**Calculated band gap, electron affinity, mean nearest-neighbour distance and surface energy for films with (11-20) faces that contain oxygen**

Using VASP 6.6.1 with LDA, we computed the band gap, electron affinity, mean nearest-neighbour distance and surface energy of 9 films with (11-20) faces that contain oxygen. The table summarizes the results.

```json
[
  {"crystal": "RbLiO(11-20)", "crystal structure": "P6_3/mmc", "film": "6.8 Å", "band gap (eV)": 1.16, "electron affinity (eV)": 1.13, "mean nearest-neighbour distance (Å)": 2.026, "surface energy (J/m²)": 0.621},
  {"crystal": "MgSnO3(11-20)", "crystal structure": "R-3", "film": "7.9 Å", "band gap (eV)": 1.39, "electron affinity (eV)": 5.69, "mean nearest-neighbour distance (Å)": 1.990, "surface energy (J/m²)": 1.831},
  {"crystal": "Mg3ZnO4(11-20)", "crystal structure": "P3m1", "film": "8.0 Å", "band gap (eV)": 2.31, "electron affinity (eV)": 3.33, "mean nearest-neighbour distance (Å)": 1.909, "surface energy (J/m²)": 1.504},
  {"crystal": "AlInO3(11-20)", "crystal structure": "R3c", "film": "5.1 Å", "band gap (eV)": 1.71, "electron affinity (eV)": 5.01, "mean nearest-neighbour distance (Å)": 1.897, "surface energy (J/m²)": 1.472},
  {"crystal": "LiGaO2(11-20)", "crystal structure": "R-3m", "film": "4.3 Å", "band gap (eV)": 1.99, "electron affinity (eV)": 3.76, "mean nearest-neighbour distance (Å)": 1.878, "surface energy (J/m²)": 1.964},
  {"crystal": "LiNbO3(11-20)", "crystal structure": "R3c", "film": "7.6 Å", "band gap (eV)": 2.65, "electron affinity (eV)": 4.78, "mean nearest-neighbour distance (Å)": 1.874, "surface energy (J/m²)": 1.476},
  {"crystal": "YAlO3(11-20)", "crystal structure": "P3m1", "film": "5.0 Å", "band gap (eV)": 3.41, "electron affinity (eV)": 2.97, "mean nearest-neighbour distance (Å)": 1.831, "surface energy (J/m²)": 0.679},
  {"crystal": "ScAlCu2O4(11-20)", "crystal structure": "P-3m1", "film": "4.5 Å", "band gap (eV)": 1.45, "electron affinity (eV)": 3.07, "mean nearest-neighbour distance (Å)": 1.822, "surface energy (J/m²)": 1.399},
  {"crystal": "Li2ZrMoO6(11-20)", "crystal structure": "R-3", "film": "5.1 Å", "band gap (eV)": 3.45, "electron affinity (eV)": 3.81, "mean nearest-neighbour distance (Å)": 1.807, "surface energy (J/m²)": 0.825}
]
```

Broadly, a larger mean nearest-neighbour distance goes with a smaller band gap in this set. Despite a mean nearest-neighbour distance of 1.909 Å, larger than the 1.822 Å of ScAlCu2O4(11-20), Mg3ZnO4(11-20) has a band gap of 2.31 eV, which is larger than the 1.45 eV of ScAlCu2O4(11-20). The largest band gap in the table belongs to Li2ZrMoO6(11-20) (3.45 eV), the smallest to RbLiO(11-20) (1.16 eV).